**Crystals of four elements: density and shear modulus**

This table holds 7 crystals of four elements. The density and shear modulus shown for each were calculated with PET-OMat-S in UPET 0.3.1.

| crystal | density (g/cm³) | shear modulus (GPa) |
|---|---|---|
| FeCo5NiPt (Immm) | 10.7 | 89.68 |
| CoPtSiGe (Pmn2_1) | 10.3 | 67.59 |
| Zr2HfTiN4 (Pmm2) | 8.4 | 134.32 |
| NiIr2RuSi8 (P2/m) | 7.1 | 43.08 |
| Ga6Sb3As2P (P31m) | 5.1 | 30.79 |
| MgAg2SiSe4 (I-42m) | 4.7 | 14.78 |
| Mg8SiGe2Sn (I4/mmm) | 2.9 | 35.06 |

As a rule, where the shear modulus is higher, the density is higher too. Among the exceptions I count Zr2HfTiN4 and FeCo5NiPt. Here the crystal with the higher shear modulus, Zr2HfTiN4 (134.32 GPa against 89.68 GPa), has the lower density (8.4 g/cm³ against 10.7 g/cm³).